Gathered in the table are 13 crystals that contain nitrogen, together with their minimum direct gaps as calculated with GPAW using PBEsol+D3(BJ). Before these calculations, all structures were relaxed using r2SCAN. The mean atomic mass given in the table is not a calculated result but follows directly from the chemical formula.

| crystal | structure | mean atomic mass (u) | minimum direct gap (eV) |
|---|---|---|---|
| AlGa5N6 | R3 | 38.3 | 2.3 |
| Al2Ga2InN5 | Cm | 37.8 | 1.7 |
| AlN | P6_3/mmc | 20.5 | 3.4 |
| GaAl3N4 | Cc | 25.8 | 3.2 |
| SiGe5N8 | Pm | 35.9 | 2.5 |
| AlBN2 | P3m1 | 16.5 | 5.1 |
| Al4GaN5 | I-4 | 24.8 | 3.6 |
| Si3Ge3N8 | Pm | 29.6 | 3.4 |
| SrTe2C2N2 | C2/c | 56.4 | 2.4 |
| Ge2SnN4 | P2_1/m | 45.7 | 1.2 |
| Ga5InN6 | P3m1 | 45.6 | 0.8 |
| GaSb3N4 | P3m1 | 61.4 | 0.9 |
| NaNO2 | Imm2 | 17.2 | 2.5 |

At one end of the range of minimum direct gaps stands AlBN2 with 5.1 eV, at the other Ga5InN6 with 0.8 eV. The data suggest that the minimum direct gap is generally smaller in crystals whose mean atomic mass is higher.

One departure from the trend concerns Si3Ge3N8 and NaNO2. Although the mean atomic mass of Si3Ge3N8 is higher, at 29.6 u compared with 17.2 u, its minimum direct gap is larger, 3.4 eV against 2.5 eV. A mean minimum direct gap of 3.2 eV is found for the 6 crystals that contain aluminium, whereas the others reach an average of 2.0 eV.